Crystals that contain boron: band gaps

For this exercise, 10 crystals that contain boron were calculated with G0W0@PBE in VASP, and the table gives their band gaps. A relaxation with PBEsol preceded these calculations and provided the crystal structures. The mean atomic mass is taken from the formula, not computed in the calculations.

| crystal | structure | mean atomic mass (u) | band gap (eV) |
|---|---|---|---|
| AlGaB2O6 | R-3 | 21 | 7.590 |
| GaBAs2 | R3m | 58 | 0.859 |
| MgB2 | P6/mmm | 15 | 0.000 |
| AlB2PN2 | I-4m2 | 18 | 1.971 |
| B6SbAsP4 | C222 | 32 | 1.399 |
| AlB2As3 | Imm2 | 46 | 1.019 |
| AlB2N3 | P3m1 | 15 | 5.062 |
| BPC2 | Pmm2 | 16 | 0.987 |
| GaBPN | P3m1 | 31 | 1.519 |
| Sc2InBN4 | Cm | 34 | 1.454 |

Comparing the mean atomic mass and the band gap column, we find no clear trend between them. Of the crystals in the table, AlGaB2O6 has the largest band gap, 7.590 eV, and MgB2 the smallest, 0.000 eV.